# Table of elastic constant C11 and effective electron mass for crystals of four elements

Below are elastic constant C11 and effective electron mass for 13 crystals of four elements. Every value comes from PBEsol calculations done in the unnamed code.

\begin{tabular}{lrrr}
\hline
crystal & structure & C11 (GPa) & electron mass (mₑ) \\
\hline
Mg2ZnCdTe4 & P3m1 & 58.34 & 0.11 \\
Mg2ZnCd2Te5 & R3m & 62.30 & 0.10 \\
Zn2AlAuTe4 & I-42m & 72.11 & 0.06 \\
Zn2AlCuTe4 & I-42m & 75.43 & 0.09 \\
CaCdSn2P4 & I-4 & 77.19 & 0.11 \\
MgCd5SeS5 & P31m & 82.16 & 0.14 \\
AlIn4As3P2 & I-4m2 & 111.82 & 0.03 \\
Zn4SiGeO8 & I-4 & 160.77 & 0.29 \\
RbKNb2O6 & R3m & 222.55 & 0.77 \\
TiZn4SiO8 & F-43m & 246.76 & 0.32 \\
TiZn2PbO6 & R3 & 278.16 & 0.38 \\
Sr2ZrTiO6 & P4/mmm & 310.10 & 0.64 \\
BaCaTi2O6 & Fm-3m & 339.32 & 0.55 \\
\hline
\end{tabular}

As a rule, though with exceptions, the effective electron mass is larger in crystals whose elastic constant C11 is higher. Compared with Mg2ZnCdTe4, AlIn4As3P2 has a higher elastic constant C11, 111.82 GPa against 58.34 GPa, and nevertheless a smaller effective electron mass, 0.03 mₑ against 0.11 mₑ. Of all entries, BaCaTi2O6 comes out with the highest elastic constant C11 (339.32 GPa) and Mg2ZnCdTe4 with the lowest elastic constant C11 (58.34 GPa). The 4 crystals that contain titanium have a mean elastic constant C11 of 293.59 GPa, against 102.52 GPa for the rest.